Below are densities of states near the Fermi level of 8 crystals that contain hafnium, calculated with SCAN using GPAW. Geometries come from a prior relaxation with r2SCAN. Only the mean atomic mass is not calculated. It is fixed by the formula.

```
crystal	structure	mean atomic mass (u)	DOS within 0.2 eV of the Fermi level (states/eV per atom)
HfVW2Si4	Pmm2	88.7	0.51
ZrHfSiN3	P3m1	56.6	0.33
HfTiW2Si4	Pmm2	88.3	0.44
HfTi5Ga4	P4/m	69.7	1.05
Hf2Ge	I4/mcm	143.2	0.39
HfSi2	P6/mmm	78.2	0.49
HfSi2	P6_422	78.2	0.34
HfSi2	Cmcm	78.2	0.22
```

The highest density of states near the Fermi level in the table belongs to HfTi5Ga4, at 1.05 states/eV per atom, and the lowest to HfSi2 (Cmcm), at 0.22 states/eV per atom. Across these crystals, knowing the density of states near the Fermi level says little about the mean atomic mass.